### Films that contain selenium: mean nearest-neighbour distance, band gap, ionisation energy and surface energy

The table below lists the mean nearest-neighbour distance, band gap, ionisation energy and surface energy of 15 films that contain selenium. All values were calculated with r2SCAN in the unnamed plane-wave code.

```
crystal	crystal structure	film	mean nearest-neighbour distance (Å)	band gap (eV)	ionisation energy (eV)	surface energy (J/m²)
Be4CdSe2S3(11-20)	R3m	3.6 Å	2.08	3.626	6.61	0.299
Mg2CdSeS2(100)	Cmc2_1	18.5 Å	2.46	3.069	6.42	0.607
MgCd5SeS5(10-10)	P31m	12.4 Å	2.49	2.265	6.37	0.427
BeSe(110)	zinc blende	20.1 Å	2.21	2.811	6.20	0.567
ZnCdSeS(11-20)	R3m	4.0 Å	2.38	2.665	6.20	0.276
ZnSe(11-20)	R3m	4.0 Å	2.37	3.080	6.14	0.332
Zn2Cd3Se2S3(11-20)	R3m	8.1 Å	2.41	2.142	6.13	0.378
Cd5SeS4(11-20)	R3m	6.3 Å	2.50	2.094	6.05	0.466
ZnAl4As4Se(11-20)	R3m	8.0 Å	2.41	1.643	5.67	0.762
Zn5TeSe2S2(100)	Imm2	6.0 Å	2.37	1.913	5.40	0.447
CuGeAsSe(11-20)	R3m	3.9 Å	2.34	1.126	5.33	0.440
GeSn4Te4Se(11-20)	R3m	4.3 Å	2.84	1.131	4.91	0.178
SnPbSe2(11-20)	R-3m	4.3 Å	2.76	1.523	4.83	0.171
BiAsSe(110)	Pnma	7.0 Å	2.60	0.509	4.82	0.371
ZrSeO(001)	P2_13	11.6 Å	2.23	1.844	4.74	1.269
```

Of all the crystals in the table, Be4CdSe2S3(11-20) has the largest band gap, 3.626 eV, and BiAsSe(110) has the smallest, 0.509 eV. There is a tendency here: a higher ionisation energy usually goes along with a larger band gap. Here is one case that does not fit: the ionisation energy is 5.33 eV for CuGeAsSe(11-20) and 4.74 eV for ZrSeO(001), while the band gap is 1.126 eV for CuGeAsSe(11-20) and 1.844 eV for ZrSeO(001), so CuGeAsSe(11-20) has the smaller band gap of the two. We find the same kind of exception for MgCd5SeS5(10-10) and ZnSe(11-20). With 6.37 eV, MgCd5SeS5(10-10) has the higher ionisation energy, while ZnSe(11-20) has 6.14 eV. The band gap of MgCd5SeS5(10-10), however, is smaller: 2.265 eV against 3.080 eV for ZnSe(11-20). We can split the table into two groups: 3 crystals that contain arsenic, with a mean band gap of 1.093 eV, and the rest, with a mean of 2.347 eV.